The table lists the density of states near the Fermi level and work function of 8 films with (10-10) faces, calculated with PBEsol in VASP 6.6.1. Before these calculations, the structures were relaxed with PBE.

| crystal | crystal structure | film | DOS within 0.2 eV of the Fermi level (states/eV per atom) | work function (eV) |
|---|---|---|---|---|
| Pt3Te4S2(10-10) | – | 10 Å, S at the surface | 0.627 | 5.726 |
| FeSi(10-10) | NiAs type | 7.2 Å | 0.937 | 4.670 |
| Al3Pt2(10-10) | P-3m1 | 3.7 Å | 0.548 | 4.619 |
| TaW2(10-10) | P-3m1 | 15.8 Å | 0.703 | 4.276 |
| Ta4W2C3(10-10) | – | 8 Å, W at the surface | 0.640 | 4.119 |
| NaHg2(10-10) | P6/mmm | 13.4 Å | 0.386 | 3.863 |
| HfN(10-10) | NiAs type | 8.2 Å | 0.357 | 3.787 |
| LiAg(10-10) | NiAs type | 12.7 Å | 0.359 | 3.417 |

FeSi(10-10) had the highest density of states near the Fermi level, at 0.937 states/eV per atom, and HfN(10-10) the lowest, at 0.357 states/eV per atom. Where the density of states near the Fermi level was higher, the work function was usually larger too. TaW2(10-10) and Pt3Te4S2(10-10) went against this tendency. TaW2(10-10) had the higher density of states near the Fermi level (0.703 states/eV per atom against 0.627 states/eV per atom), yet its work function (4.276 eV) was smaller than that of Pt3Te4S2(10-10) (5.726 eV).